The table lists the Debye temperature and formation energy of 9 crystals of space group Cc, all calculated with MACE-MPA-0+D3(BJ) in MACE 0.3.16.

```
crystal     elastic Debye temperature (K)  formation energy (eV/atom)
In3SbP2                               231                     -0.1219
ZnSnAsP                               281                     -0.1618
BaBrClO6                              231                     -1.0488
TiGeN2O                               390                     -1.2237
ZrSiN2O                               439                     -1.7975
HfSiN2O                               406                     -1.9252
NbCuO3                                386                     -1.9397
GaP3O9                                559                     -2.3041
MgZnSiGeO6                            476                     -2.4031
```

There is a tendency for the Debye temperature to be lower in crystals whose formation energy is higher. Compare ZrSiN2O with NbCuO3: a higher formation energy for ZrSiN2O (-1.7975 eV/atom against -1.9397 eV/atom) comes with a higher Debye temperature (439 K against 386 K). The 3 crystals that contain silicon have a mean formation energy of -2.0419 eV/atom, the others one of -1.1333 eV/atom. The highest formation energy belongs to In3SbP2 (-0.1219 eV/atom), the lowest formation energy to MgZnSiGeO6 (-2.4031 eV/atom).